The table below lists the formation energy, volume per atom and density of 11 crystals of 5 elements, calculated with SevenNet-l3i5+D3(BJ) in SevenNet. Mean atomic masses were derived from the formulas, not obtained from the calculations.

```
crystal         structure  mean atomic mass (u)  formation energy (eV/atom)  volume per atom (Å³)  density (g/cm³)
Mg3ZnSi2Ge2O12         P1                    27                      -2.389                  10.7            4.133
BaGaBO3F2          P6_3/m                    38                      -2.878                  12.7            4.980
HfSi2GeN4O2            P1                    40                      -1.486                  13.5            4.860
ScZrTiTaO8            I-4                    41                      -3.159                  10.6            6.408
CaZrTiPbO6            I-4                    48                      -2.821                  12.7            6.288
BaSrHfTiO6           Pmm2                    55                      -3.329                  13.5            6.740
NaHfNbPbO6          F-43m                    60                      -2.514                  13.4            7.384
Ba4ZrHf2PbO12      I4/mmm                    70                      -3.020                  15.0            7.706
Al5Ga2InSb4As4         P1                    73                      -0.044                  26.9            4.544
Al5GaIn2Sb4As4         P1                    76                      -0.026                  27.5            4.610
Mg3Zn3Hg4Te6S4         Pm                    98                      -0.461                  28.4            5.741
```

As a general tendency, a higher density goes with a lower formation energy in this table. Against the tendency, NaHfNbPbO6 shows a higher density than BaGaBO3F2 (7.384 g/cm³ vs. 4.980 g/cm³), while its formation energy is higher (-2.514 eV/atom vs. -2.878 eV/atom).